# Calculated distance to the site's neighbours and change in volume per atom of point defects in crystals that contain sodium

This table contains distance to the site's neighbours and change in volume per atom of 17 point defects in crystals that contain sodium, computed at the MACE-MPA-0 level with MACE.

```
crystal     crystal structure                                                                defect  mean distance to neighbours (Å)  change in volume (%)
Na2NiO2                  Immm                       25% Al, −0.5% biaxial strain in the (100) plane                            1.847                 0.344
NaLiNb2O6                  R3                                             W-doped, cell of 40 atoms                            1.915                -0.042
BaNaHfNbO6              F-43m                                            Ta-doped, cell of 40 atoms                            2.014                -0.211
NaLaO2               I4_1/amd                                            Mg-doped, cell of 32 atoms                            2.144                -1.116
BaNaPdH3             P6_3/mmc                                            Ca-doped, cell of 36 atoms                            2.330                 0.569
Na3Ag2F5                 Immm                                                                 20% O                            2.389                -2.400
Na3AlP2                  Ibam                                            As-doped, cell of 24 atoms                            2.529                 1.367
Na6MnTe4               P6_3mc                                                              12.5% Sb                            2.606                 0.183
KNaMg2As2                Pmm2    S-doped, −1.5% biaxial strain in the (100) plane, cell of 24 atoms                            2.627                -0.340
NaMnSb                 P4/nmm                                            Ni-doped, cell of 24 atoms                            2.646                -1.102
Na2HCl                   C2/m  S-doped, +0.5% biaxial strain in the (10-10) plane, cell of 36 atoms                            2.657                 2.981
NaLiBrCl                  R3m  Se-doped, −1.5% biaxial strain in the (0001) plane, cell of 28 atoms                            2.743                 0.777
Na2In3AgS6               C2/m                                             P-doped, cell of 36 atoms                            2.757                 0.329
NaCoO2               P6_3/mmc                                                                25% Pb                            2.807                 9.092
Na2MgSe2                 Ibam                                             P-doped, cell of 30 atoms                            2.847                 0.188
NaBr                rock salt                                            Se-doped, cell of 32 atoms                            2.885                 2.653
KBaNa4                  P-6m2                                                              4.17% Hf                            3.499                -2.502
```

In these data, the distance to the site's neighbours gives no clear indication of the change in volume per atom. The largest change in volume per atom in the table is found for NaCoO2 with 25% Pb (9.092 %), the smallest for KBaNa4 with 4.17% Hf (-2.502 %). A similar distance to the site's neighbours, 2.807 Å for NaCoO2 with 25% Pb and 2.847 Å for P-doped Na2MgSe2, is accompanied by a clearly different change in volume per atom: 9.092 % and 0.188 % respectively.